We calculated the mean nearest-neighbour distances of 13 crystals of space group I4/mmm. The method was RPBE, and the program was SIESTA 5.4.2. Unlike the other columns, the mean atomic mass follows directly from the formula.

```
crystal	mean atomic mass (u)	mean nearest-neighbour distance (Å)
Hf2Pd	154	2.92
Hf2Cu	140	2.88
Nb2Se5	83	2.49
Zr2Zn	83	2.96
HfNi2Si2	70	2.41
Al3W	66	2.72
Ta2O5	63	1.93
LuNi2B2C	54	1.87
YNi2B2C	40	1.88
Al2Co	38	2.52
TiAl3	32	2.73
V2O5	26	1.80
CaN2	23	1.65
```

Of all crystals here, Zr2Zn has the largest mean nearest-neighbour distance. Its value is 2.96 Å. The smallest mean nearest-neighbour distance belongs to CaN2, with 1.65 Å. Crystals with a higher mean atomic mass mostly have a larger mean nearest-neighbour distance as well. There are exceptions. Compare HfNi2Si2 and TiAl3: mean atomic mass 70 u and 32 u, mean nearest-neighbour distance 2.41 Å and 2.73 Å. Here the crystal with the higher mean atomic mass has the smaller mean nearest-neighbour distance, against the trend.